For 8 films with (11-20) faces I computed the surface energy and minimum direct gap with PBEsol in Quantum ESPRESSO, and the results are collected in the table below.

```
crystal,crystal structure,film,surface energy (J/m²),minimum direct gap (eV)
Sc3C2F(11-20),P-3m1,9.9 Å,2.143,0.48
InCuSe2(11-20),R3m,8.2 Å,0.348,0.32
VGaC2(11-20),P6_3mc,6.6 Å,1.982,0.57
CdHg2Te3(11-20),P3m1,6.9 Å,0.223,0.94
MgO(11-20),wurtzite,8.3 Å,1.446,3.10
Cd2HgTe2Se(11-20),P3m1,4.5 Å,0.200,1.67
Ga2AsP(11-20),P3m1,9.8 Å,0.666,1.50
InTlS2(11-20),R-3m,7.7 Å,0.361,0.96
```

Of all the entries, Sc3C2F(11-20) shows the highest surface energy (2.143 J/m²) and Cd2HgTe2Se(11-20) the lowest (0.200 J/m²). Sorting by surface energy tells little about the minimum direct gap here, as the two do not appear to be related.